Lutetium-doped crystals: density of states near the Fermi level and substitution energy

The density of states near the Fermi level and substitution energy shown below were computed for 10 lutetium-doped crystals using PBEsol in the unnamed code.

| crystal | crystal structure | defect | DOS within 0.4 eV of the Fermi level (states/eV per atom) | substitution energy (eV) |
|---|---|---|---|---|
| YB4 | P4/mbm | Lu-doped, cell of 40 atoms | 0.115 | 0.37 |
| ScB2 | P6/mmm | Lu-doped, cell of 54 atoms | 0.297 | 0.53 |
| Y3Ge5 | P-62c | Lu-doped, cell of 32 atoms | 0.307 | 0.37 |
| LaBC | I4mm | Lu-doped, cell of 24 atoms | 0.341 | -0.27 |
| ThTiB4 | Cmmm | Lu-doped, cell of 24 atoms | 0.359 | 0.21 |
| MoN | P6_3/mmc | Lu-doped, cell of 32 atoms | 0.402 | -1.82 |
| MoP | WC type | Lu-doped, cell of 36 atoms | 0.416 | 0.02 |
| La2Mg17 | R-3m | Lu-doped, cell of 38 atoms | 0.464 | 1.06 |
| Ru | hcp | Lu-doped, cell of 36 atoms | 0.844 | 0.88 |
| ScZr3Co8 | R3m | Lu-doped, cell of 48 atoms | 1.246 | 0.35 |

In terms of substitution energy, the table spans from Lu-doped MoN, at -1.82 eV, up to Lu-doped La2Mg17, at 1.06 eV. There is no evident connection here between the substitution energy and the density of states near the Fermi level.

The defect energies are for neutral defects, with atoms exchanged with the pure elements.